# Computed density and Poisson's ratio of crystals of space group Pm

For each of 14 crystals of space group Pm, the table gives the density and Poisson's ratio as calculated with PET-MAD-S 1.6 in UPET.

| crystal | density (g/cm³) | Poisson's ratio |
|---|---|---|
| HfTa3Si2Ge2 | 11.968 | 0.296 |
| In6SbAs5 | 5.573 | 0.311 |
| Ti4NbRuC3N3 | 6.329 | 0.257 |
| HfNb3Si2Ge2 | 8.401 | 0.285 |
| Zr3Nb5Si8 | 6.225 | 0.240 |
| Si6Ge3Sn7 | 4.697 | 0.276 |
| Al4In2As5P | 4.250 | 0.273 |
| Pd3PtGe4 | 10.274 | 0.319 |
| Hf2Ti3Mo3N8 | 9.016 | 0.310 |
| Ge5SnN8 | 5.415 | 0.310 |
| ZrTi3Si3Ge | 5.128 | 0.241 |
| YScAl4N6 | 4.295 | 0.220 |
| Hf3Pt4Si | 15.723 | 0.390 |
| HfTi7Si8 | 5.073 | 0.221 |

The density and the Poisson's ratio tend to move together in this set: crystals with a higher density usually have a higher Poisson's ratio. The tendency does not hold for Zr3Nb5Si8 and Si6Ge3Sn7. With 6.225 g/cm³ against 4.697 g/cm³, Zr3Nb5Si8 has the higher density, but its Poisson's ratio, 0.240, is lower than that of Si6Ge3Sn7, 0.276.

The density is highest for Hf3Pt4Si (15.723 g/cm³) and lowest for Al4In2As5P (4.250 g/cm³). I split the table into the 5 crystals that contain hafnium and the others. The mean density is 10.036 g/cm³ in the first group and 5.798 g/cm³ in the second.